# Volume per atom, Debye temperature and bulk modulus in a set of crystals of space group P4/mmm

The table lists 10 crystals of space group P4/mmm with their volume per atom, Debye temperature and bulk modulus. All values were calculated with r2SCAN in the unnamed code.

```json
[
  {"crystal": "Sc3GaN4", "volume per atom (Å³)": 10.96, "elastic Debye temperature (K)": 830.42, "bulk modulus (GPa)": 213},
  {"crystal": "ScInN2", "volume per atom (Å³)": 12.05, "elastic Debye temperature (K)": 636.64, "bulk modulus (GPa)": 198},
  {"crystal": "TiAlW2", "volume per atom (Å³)": 15.70, "elastic Debye temperature (K)": 366.47, "bulk modulus (GPa)": 190},
  {"crystal": "HfTiB2", "volume per atom (Å³)": 12.91, "elastic Debye temperature (K)": 471.38, "bulk modulus (GPa)": 173},
  {"crystal": "Sr2GaSbO6", "volume per atom (Å³)": 12.37, "elastic Debye temperature (K)": 588.03, "bulk modulus (GPa)": 163},
  {"crystal": "HfNbGe2", "volume per atom (Å³)": 18.89, "elastic Debye temperature (K)": 323.18, "bulk modulus (GPa)": 135},
  {"crystal": "ZrAg", "volume per atom (Å³)": 19.60, "elastic Debye temperature (K)": 220.93, "bulk modulus (GPa)": 107},
  {"crystal": "CaMgHf2P4", "volume per atom (Å³)": 19.32, "elastic Debye temperature (K)": 416.50, "bulk modulus (GPa)": 103},
  {"crystal": "Cd2SO", "volume per atom (Å³)": 16.77, "elastic Debye temperature (K)": 330.50, "bulk modulus (GPa)": 103},
  {"crystal": "GaInS2", "volume per atom (Å³)": 20.22, "elastic Debye temperature (K)": 291.68, "bulk modulus (GPa)": 69}
]
```

Compare the Debye temperature with the volume per atom. In most cases the crystal whose Debye temperature is higher has the smaller volume per atom. Compare CaMgHf2P4 and Cd2SO. CaMgHf2P4 has the higher Debye temperature, 416.50 K against 330.50 K. But its volume per atom, 19.32 Å³, is larger than the 16.77 Å³ of Cd2SO. Of all the crystals here, GaInS2 has the largest volume per atom: 20.22 Å³. At the other end sits Sc3GaN4, with 10.96 Å³.